The Fermi velocity and density of crystals that contain silicon from calculation

For each of 13 crystals that contain silicon, the table gives the Fermi velocity and density as calculated with vdW-DF-cx in SIESTA 5.4.2.

```
crystal     structure  mean Fermi velocity (×10⁵ m/s)  density (g/cm³)
TaWSi            P3m1                             5.3            13.20
NiIrSi   half-Heusler                             3.8            11.03
NiPtSi   half-Heusler                             6.8            10.79
SiSnPbC          Pmm2                             8.7             6.72
CoNiSi   half-Heusler                             1.8             6.41
CoSiGe   half-Heusler                             6.1             6.34
In2Si    antifluorite                             9.1             5.62
TiNbSi           P3m1                             3.8             5.51
ZrVSi2           Immm                             4.7             5.29
CoSi2        fluorite                             7.4             4.97
VSi2           I4/mmm                             5.1             4.63
SiGe        NiAs type                            11.7             4.57
TiSi2        fluorite                             3.5             3.28
```

There is no clear trend linking the density to the Fermi velocity in these results. The 3 crystals that contain nickel have a mean density of 9.41 g/cm³, the others a mean of 6.01 g/cm³. The density is highest for TaWSi (13.20 g/cm³) and lowest for TiSi2 (3.28 g/cm³).